**Data set: Debye temperature and volume per atom of crystals of space group Pm**

Included here are 11 crystals of space group Pm, each with its Debye temperature and volume per atom. The calculations were carried out in SevenNet at the SevenNet-l3i5 level.

```
crystal,elastic Debye temperature (K),volume per atom (Å³)
TiNiMo2Ge8,270,16.39
AlGa2InO6,458,11.48
SiGeSn2O8,638,10.65
CoNi3Si3Ge,373,12.39
ZrHfTi2Si8,492,15.50
In6SbAs3P2,227,29.60
ZrHfGeSnO8,534,12.10
LaLuY2O6,333,14.33
ZrHfSn2O8,374,12.18
AlGaSb2N4,341,14.99
GaIn3As2N2,215,20.05
```

SiGeSn2O8 has the highest Debye temperature of all entries, at 638 K. At the other end is GaIn3As2N2, with 215 K. As a rule, though not without exception, a higher Debye temperature is accompanied by a smaller volume per atom in this set.

The trend does not hold for ZrHfTi2Si8 and CoNi3Si3Ge. Although ZrHfTi2Si8 has the higher Debye temperature of the two (492 K versus 373 K), its volume per atom of 15.50 Å³ is larger than that of CoNi3Si3Ge (12.39 Å³). Taking only the 3 crystals that contain tin, the mean Debye temperature comes to 515 K. The other crystals give a mean of 339 K.